Point defects in crystals that contain tellurium: calculated distance to the site's neighbours and maximum gap near the Fermi level

Calculated with LDA in Quantum ESPRESSO, the distance to the site's neighbours and maximum gap near the Fermi level of 8 point defects in crystals that contain tellurium are collected in the table below.

```json
[
  {"crystal": "Sb2TeSe2", "crystal structure": "R3m", "defect": "25% I, −1% biaxial strain in the (0001) plane", "mean distance to neighbours (Å)": 3.10, "max. gap near the Fermi level (eV)": 0.23},
  {"crystal": "Sb2Te2Se", "crystal structure": "–", "defect": "As-doped, sheet, cell of 20 atoms", "mean distance to neighbours (Å)": 2.93, "max. gap near the Fermi level (eV)": 0.47},
  {"crystal": "Sb2Te3", "crystal structure": "–", "defect": "25% Si, sheet", "mean distance to neighbours (Å)": 2.82, "max. gap near the Fermi level (eV)": 0.40},
  {"crystal": "Mo2TeSe2S", "crystal structure": "P3m1", "defect": "12.5% Sb", "mean distance to neighbours (Å)": 2.81, "max. gap near the Fermi level (eV)": 0.23},
  {"crystal": "Zn3BeCd4Te8", "crystal structure": "Pm", "defect": "Ga-doped, cell of 32 atoms", "mean distance to neighbours (Å)": 2.73, "max. gap near the Fermi level (eV)": 0.33},
  {"crystal": "Cd6TeSe5", "crystal structure": "R3", "defect": "Hg-doped, cell of 24 atoms", "mean distance to neighbours (Å)": 2.67, "max. gap near the Fermi level (eV)": 0.24},
  {"crystal": "Na6MnTe4", "crystal structure": "P6_3mc", "defect": "12.5% Sb", "mean distance to neighbours (Å)": 2.55, "max. gap near the Fermi level (eV)": 0.63},
  {"crystal": "MoTeSe", "crystal structure": "P-6m2", "defect": "12.5% As", "mean distance to neighbours (Å)": 2.53, "max. gap near the Fermi level (eV)": 0.20}
]
```

Maximum gap near the Fermi level and distance to the site's neighbours do not appear to be related in any clear way here.